**Effective hole mass and effective electron mass of crystals of space group P3m1: calculated values**

For 11 crystals of space group P3m1, the effective hole mass and effective electron mass were calculated with PBEsol using VASP, and the values are given below.

| crystal | hole mass (mₑ) | electron mass (mₑ) |
|---|---|---|
| Zn2HgSeS2 | 0.185 | 0.072 |
| AlGa2In3N6 | 0.247 | 0.080 |
| Mg2Zn3CdTe6 | 0.301 | 0.103 |
| ZnCd7S8 | 0.350 | 0.126 |
| Be2Cd4Se3S3 | 0.393 | 0.143 |
| Mg3Cd5SeS7 | 0.433 | 0.162 |
| Zn2Be2Te2SeS | 0.296 | 0.255 |
| Al5BN6 | 0.847 | 0.354 |
| SiGeSn2O8 | 2.575 | 0.366 |
| Al2InB3N6 | 1.123 | 0.875 |
| HfSi4GeC6 | 0.631 | 0.903 |

A tendency is seen for the effective electron mass to rise with the effective hole mass: a larger effective hole mass mostly goes with a larger effective electron mass. One exception is given by ZnCd7S8, whose effective hole mass (0.350 mₑ) is larger than that of Zn2Be2Te2SeS (0.296 mₑ) while its effective electron mass (0.126 mₑ) is smaller than that of Zn2Be2Te2SeS (0.255 mₑ). The 5 crystals that contain sulfur have a mean effective electron mass of 0.152 mₑ. For the others, the mean is 0.447 mₑ.